# Results for point defects in crystals that contain oxygen: defect formation energy, maximum shift of a host atom and maximum gap near the Fermi level

The table that follows gives calculated values of defect formation energy, maximum shift of a host atom and maximum gap near the Fermi level for 15 point defects in crystals that contain oxygen. All calculations were run in the unnamed code with r2SCAN.

| crystal | crystal structure | defect | defect formation energy (eV) | max. shift of a host atom (Å) | max. gap near the Fermi level (eV) |
|---|---|---|---|---|---|
| Sr2HfTiO6 | I4/m | Hf-on-Ti antisite, cell of 40 atoms | -0.8 | 0.142 | 3.333 |
| GaBO3 | R-3c | Ga-on-B antisite, cell of 40 atoms | 3.3 | 0.275 | 4.720 |
| CsKTl2O2 | P-1 | Cs interstitial, cell of 37 atoms | 1.6 | 2.864 | 1.635 |
| LiLa2FeO6 | R-3 | Fe vacancy, cell of 39 atoms | 10.6 | 0.099 | 0.675 |
| Zr2HfSiO8 | Cmmm | Zr-on-Hf antisite, cell of 48 atoms | 0.2 | 0.018 | 3.059 |
| ScAlO3 | R3c | O vacancy, cell of 69 atoms | 7.1 | 0.051 | 2.910 |
| ZrTi3O8 | P2 | Ti vacancy (site 1 of 3), cell of 23 atoms | 16.3 | 0.556 | 1.649 |
| SnSiO4 | Cmmm | O interstitial, cell of 25 atoms | 2.0 | 0.705 | 3.150 |
| ZnO | rock salt | O vacancy, cell of 53 atoms | 4.6 | 0.067 | 1.146 |
| SiGeSn2O8 | P2 | Sn-on-Ge antisite, cell of 48 atoms | 0.5 | 0.154 | 3.009 |
| Mg2ZnCdO4 | Cm | Zn vacancy (site 1 of 2), cell of 31 atoms | 5.2 | 0.203 | 1.952 |
| ScAl2InO6 | R3 | Al-on-Sc antisite, cell of 40 atoms | 1.8 | 0.188 | 4.137 |
| Ba2TiPbO6 | P4mm | Ti interstitial, cell of 31 atoms | -1.7 | 2.892 | 1.628 |
| Si2GeSnO8 | P1 | O vacancy (site 2 of 8), cell of 23 atoms | 3.8 | 0.449 | 4.182 |
| HfO2 | P2_1/c | O interstitial, cell of 25 atoms | 7.4 | 0.679 | 4.275 |

Of the crystals listed, the Ga-on-B antisite in GaBO3 has the largest maximum gap near the Fermi level, at 4.720 eV, and the Fe vacancy in LiLa2FeO6 the smallest, at 0.675 eV. No clear relation between maximum gap near the Fermi level and defect formation energy emerges from this table. Between the Cs interstitial in CsKTl2O2 and the Ti vacancy in ZrTi3O8, the maximum gap near the Fermi level hardly differs (1.635 eV compared with 1.649 eV), while the defect formation energy differs markedly (1.6 eV compared with 16.3 eV). Defect energies in this section are for neutral defects, with atoms exchanged with the pure elements.